Table of densities of states near the Fermi level for crystals of space group Pmm2

The densities of states near the Fermi level shown here for 8 crystals of space group Pmm2 come from LDA calculations run in CP2K. The crystal structures were relaxed with PBE before these calculations. No calculation is needed for the mean atomic mass, since the formula fixes it.

```
crystal    mean atomic mass (u)  DOS within 0.2 eV of the Fermi level (states/eV per atom)
Si5GeC2                   29.63                                                       0.09
CoNiSi2                   43.45                                                       0.42
TiVSiGe                   49.88                                                       0.68
TiVCo2                    54.17                                                       1.26
TiGeSnC                   62.80                                                       0.61
GaNi6Bi                   78.86                                                       0.82
Ni3Ag3Sn2                 92.14                                                       0.63
TlCdAg2                  133.13                                                       0.30
```

There is no clear connection between the density of states near the Fermi level and the mean atomic mass for these crystals. The 3 crystals that contain titanium have a mean density of states near the Fermi level of 0.85 states/eV per atom, the others one of 0.45 states/eV per atom.